The following table summarises the change in volume per atom and distance to the site's neighbours of 8 point defects in crystals that contain tantalum, each calculated with PET-OMAD-S as implemented in UPET.

```
crystal    crystal structure                      defect  change in volume (%)  mean distance to neighbours (Å)
TaWSi2Ge2               Amm2  Al-doped, cell of 36 atoms                  0.05                            2.694
TaNbAsP                 Imm2  Ge-doped, cell of 36 atoms                  0.07                            2.600
TaInSe2S2             P2_1/c                    12.5% As                  1.29                            2.586
ZrTa3C4                Pm-3m  Si-doped, cell of 32 atoms                  3.12                            2.413
TaNb3N4                 Pmm2                    8.33% Sb                  1.76                            2.382
TaNbC2                  R-3m  Zr-doped, cell of 28 atoms                  0.92                            2.270
TaW2Mo2C5               P3m1  Nb-doped, cell of 40 atoms                  0.45                            2.230
Ti2Ta3C5                C2/m                    16.7% Nb                  0.08                            2.214
```

In this table, the change in volume per atom and the distance to the site's neighbours show no clear relation to each other. The largest distance to the site's neighbours in the table belongs to Al-doped TaWSi2Ge2, with 2.694 Å, and the smallest distance to the site's neighbours to Ti2Ta3C5 with 16.7% Nb, with 2.214 Å.